## Results for crystals that contain hafnium: formation energy and density of states near the Fermi level

Each of the 14 crystals that contain hafnium in the table was calculated with PBEsol in the unnamed code, and the table gives the resulting formation energy and density of states near the Fermi level.

\begin{tabular}{lrr}
\hline
crystal & formation energy (eV/atom) & DOS within 0.2 eV of the Fermi level (states/eV per atom) \\
\hline
Hf2SiC (Pmc2\_1) & -0.4480 & 0.22 \\
Zr2Hf2CN3 (R3m) & -1.6987 & 0.29 \\
ZrHfNbN3 (P3m1) & -1.6692 & 0.34 \\
Hf2InN (P6\_3/mmc) & -1.1336 & 0.35 \\
HfTa3CN3 (Pm-3m) & -1.1762 & 0.39 \\
Hf2TiNbN4 (I-4m2) & -1.7001 & 0.41 \\
HfTaSi2 (P2\_1/m) & -0.6818 & 0.41 \\
HfTi2NbN4 (P-6m2) & -1.6770 & 0.42 \\
HfVCN (R3m) & -1.1002 & 0.44 \\
HfTi2RuN4 (P4mm) & -1.2775 & 0.53 \\
HfSi2 (Immm) & -0.4383 & 0.56 \\
Hf2Al3Ir (R-3m) & -0.6979 & 0.62 \\
Hf2Ni3S2 (R-3m) & -0.6118 & 0.68 \\
HfV3N4 (Pm-3m) & -1.2486 & 0.82 \\
\hline
\end{tabular}

Knowing the density of states near the Fermi level of a crystal in this set says little about its formation energy. In density of states near the Fermi level, the table spans from Hf2SiC, at 0.22 states/eV per atom, up to HfV3N4, at 0.82 states/eV per atom.